## Minimum direct gaps of crystals of space group P2_1/m that contain oxygen

For 13 crystals of space group P2_1/m that contain oxygen we have calculated the minimum direct gaps with HSE06@PBE, using GPAW, and the results are collected in the following table. Before these calculations were made, the structures were relaxed with PBE, a different method. Unlike the other columns, the mean atomic mass is not calculated but follows from the formula alone.

```
crystal    mean atomic mass (u)  minimum direct gap (eV)
BSbO3                        36                      5.5
HfGeO4                       53                      5.2
BeGa2O4                      30                      4.5
Li4H3IO3                     19                      5.5
ZrHfO4                       56                      6.3
LaLuO3                       72                      6.0
Li4H3ClO3                    10                      6.4
NaBiO2                       66                      2.9
WMoO6                        47                      1.8
Ag2CO3                       46                      2.6
LaBO3                        40                      7.4
ZrGeO4                       38                      5.8
Y2Si2O7                      31                      7.1
```

If one sorts the table by minimum direct gap, the mean atomic mass shows no clear pattern along the list. Of all the crystals in the table, LaBO3 has the largest minimum direct gap, 7.4 eV, and WMoO6 the smallest, 1.8 eV. ZrHfO4 and Li4H3ClO3 have nearly the same minimum direct gap, 6.3 eV and 6.4 eV, but clearly different mean atomic mass: 56 u for ZrHfO4 and 10 u for Li4H3ClO3.